### Mean nearest-neighbour distance, density of states near the Fermi level and work function computed for a set of films that contain iridium

The table lists mean nearest-neighbour distance, density of states near the Fermi level and work function for 14 films that contain iridium, calculated with PBEsol in Quantum ESPRESSO.

<table>
<tr><th>crystal</th><th>crystal structure</th><th>film</th><th>mean nearest-neighbour distance (Å)</th><th>DOS within 0.2 eV of the Fermi level (states/eV per atom)</th><th>work function (eV)</th></tr>
<tr><td>Co2PtIr(100)</td><td>I-4m2</td><td>3.7 Å</td><td>2.44</td><td>1.6</td><td>5.2</td></tr>
<tr><td>PtIr(010)</td><td>–</td><td>8 Å, Ir at the surface</td><td>2.65</td><td>1.4</td><td>5.7</td></tr>
<tr><td>Rh3Ir2(111)</td><td>–</td><td>11 Å, Ir at the surface</td><td>2.66</td><td>1.3</td><td>5.6</td></tr>
<tr><td>CdIr4(10-11)</td><td>R-3m</td><td>7.1 Å</td><td>2.63</td><td>1.2</td><td>4.9</td></tr>
<tr><td>IrRu2(0001)</td><td>CdI2 type</td><td>13.2 Å</td><td>2.64</td><td>1.2</td><td>5.3</td></tr>
<tr><td>Ir2Ru3(111)</td><td>–</td><td>11 Å, Ir at the surface</td><td>2.65</td><td>1.1</td><td>5.4</td></tr>
<tr><td>IrWO4(010)</td><td>Cmmm</td><td>6.7 Å</td><td>1.96</td><td>0.8</td><td>5.6</td></tr>
<tr><td>IrGe(010)</td><td>Pnma</td><td>3.6 Å</td><td>2.42</td><td>0.6</td><td>4.7</td></tr>
<tr><td>IrTe2(010)</td><td>C2/m</td><td>4.0 Å</td><td>2.53</td><td>0.6</td><td>4.4</td></tr>
<tr><td>Ir2SeO3(100)</td><td>–</td><td>9 Å, Se at the surface</td><td>2.02</td><td>0.6</td><td>5.0</td></tr>
<tr><td>IrRuO4(010)</td><td>–</td><td>10 Å, O at the surface</td><td>1.94</td><td>0.6</td><td>5.8</td></tr>
<tr><td>NiIrSi2(110)</td><td>Pmm2</td><td>4.5 Å</td><td>2.33</td><td>0.6</td><td>5.1</td></tr>
<tr><td>Ir2SO3(100)</td><td>–</td><td>9 Å, S at the surface</td><td>2.00</td><td>0.5</td><td>5.4</td></tr>
<tr><td>PtIrSiGe(010)</td><td>P2_1/m</td><td>5.4 Å</td><td>2.38</td><td>0.5</td><td>4.8</td></tr>
</table>

The largest mean nearest-neighbour distance in the table belongs to Rh3Ir2(111) (2.66 Å), the smallest to IrRuO4(010) (1.94 Å). As a rule, though not without exceptions, the mean nearest-neighbour distance is larger for crystals whose density of states near the Fermi level is higher. The comparison of Co2PtIr(100) with Ir2Ru3(111) runs against the tendency: the density of states near the Fermi level of Co2PtIr(100) is higher (1.6 states/eV per atom against 1.1 states/eV per atom), whereas its mean nearest-neighbour distance is smaller (2.44 Å against 2.65 Å). Likewise, IrWO4(010) has the higher density of states near the Fermi level when set against PtIrSiGe(010), at 0.8 states/eV per atom versus 0.5 states/eV per atom, while its mean nearest-neighbour distance, at 1.96 Å, is smaller than the 2.38 Å of PtIrSiGe(010).